Results for crystals of space group C2: mean nearest-neighbour distance and band gap

The table lists mean nearest-neighbour distance and band gap for 15 crystals of space group C2, calculated with r2SCAN+D3(BJ) in the unnamed code.

| crystal | mean nearest-neighbour distance (Å) | band gap (eV) |
|---|---|---|
| Ge2SeS3 | 2.2473 | 2.46 |
| TeSe | 2.6059 | 0.59 |
| TeSe11 | 2.4028 | 0.97 |
| Te2Se | 2.6341 | 0.57 |
| AlPSe2S2 | 2.1446 | 1.99 |
| NbBr2O | 2.2219 | 1.09 |
| InPSe2S2 | 2.1791 | 2.15 |
| Al2In2S5O | 2.2461 | 1.30 |
| GaPSe2S2 | 2.1473 | 2.04 |
| BeCu2GeTe2Se2 | 2.3589 | 0.18 |
| Sc4Se2SO3 | 2.2555 | 1.14 |
| Ga2CuAgTe2Se2 | 2.4944 | 0.64 |
| Te5Se | 2.7329 | 0.46 |
| ScAlGa2In4N8 | 1.9870 | 1.58 |
| HfTiSi3Ge | 2.5873 | 0.00 |

The largest value of mean nearest-neighbour distance is found for Te5Se, the smallest for ScAlGa2In4N8. The two values are 2.7329 Å and 1.9870 Å. Crystals with a larger band gap mostly have a smaller mean nearest-neighbour distance. Compare Ge2SeS3 (band gap 2.46 eV, mean nearest-neighbour distance 2.2473 Å) with ScAlGa2In4N8 (band gap 1.58 eV, mean nearest-neighbour distance 1.9870 Å). Here the crystal with the larger band gap has the larger mean nearest-neighbour distance. Series with one element varied down a group: AlPSe2S2 2.1446 Å, GaPSe2S2 2.1473 Å, InPSe2S2 2.1791 Å. The mean nearest-neighbour distance increases at each step.